**On the Fermi velocity, maximum zone-centre phonon frequency without LO shift and linear thermal expansion coefficient at 300 K of crystals of two elements**

Here we turn to 8 crystals of two elements. Their Fermi velocity, maximum zone-centre phonon frequency without LO shift and linear thermal expansion coefficient at 300 K, as listed in the table, come from calculations with PBEsol performed in VASP 6.6.1.

\begin{tabular}{lrrr}
\hline
crystal & mean Fermi velocity (×10⁵ m/s) & max. phonon at Γ, no LO shift (cm⁻¹) & linear thermal expansion at 300 K (×10⁻⁶/K) \\
\hline
VB2 (P6/mmm) & 5.01 & 945 & 5.4 \\
CaHg2 (P6/mmm) & 5.99 & 128 & 29.9 \\
Al2Cu (antifluorite) & 11.46 & 287 & 11.8 \\
TiRe (CsCl type) & 6.26 & 278 & 6.3 \\
Sr2N (R-3m) & 4.59 & 360 & 11.9 \\
TiN (zinc blende) & 5.11 & 568 & 3.3 \\
GaP (rock salt) & 8.33 & 160 & 19.1 \\
Ni2Si (I4/mmm) & 6.46 & 416 & 8.3 \\
\hline
\end{tabular}

Broadly speaking, linear thermal expansion coefficient at 300 K and maximum zone-centre phonon frequency without LO shift move in opposite directions: the crystals whose linear thermal expansion coefficient at 300 K is larger mostly show a lower maximum zone-centre phonon frequency without LO shift. The tendency is not without exceptions. Thus Sr2N has a larger linear thermal expansion coefficient at 300 K than TiRe (11.9 ×10⁻⁶/K against 6.3 ×10⁻⁶/K), yet its maximum zone-centre phonon frequency without LO shift is higher: 360 cm⁻¹ compared with 278 cm⁻¹. The linear thermal expansion coefficient at 300 K ranges from 3.3 ×10⁻⁶/K for TiN to 29.9 ×10⁻⁶/K for CaHg2.